This page collects 9 crystals of space group R3m together with their minimum optical phonon frequencies, which we calculated with MACE-MPA-0 using MACE 0.3.16. The mean atomic mass in the table was not calculated but simply worked out from each formula.

```
crystal     min. optical phonon at Γ (cm⁻¹)  mean atomic mass (u)
LiBS2                                 108.1                 20.47
Al4GaSbAs4                             40.5                 59.91
RbKNb2O6                              133.4                 40.64
TiMoN                                 129.5                 52.61
SnC                                    50.1                 65.36
ZrHf2GeSe8                            -55.8                 96.05
AlBAs2                                 88.6                 46.91
Hf3CO8                               -180.4                 56.29
Ti2Si3C5                               85.0                 24.00
```

Of all the crystals in the table, RbKNb2O6 has the highest minimum optical phonon frequency at 133.4 cm⁻¹, while Hf3CO8 has the lowest at -180.4 cm⁻¹. There is a general tendency for the mean atomic mass to be lower in crystals whose minimum optical phonon frequency is higher, with some exceptions. One exception to this is TiMoN, which has a higher minimum optical phonon frequency than Ti2Si3C5 (129.5 cm⁻¹ against 85.0 cm⁻¹), yet its mean atomic mass of 52.61 u is higher than the 24.00 u of Ti2Si3C5. Averaged over the 3 crystals that contain carbon, the minimum optical phonon frequency is -15.1 cm⁻¹, compared with 74.0 cm⁻¹ for the rest. Where the table gives a negative phonon frequency, the value is really imaginary, and this tells us that the structure as written is not stable.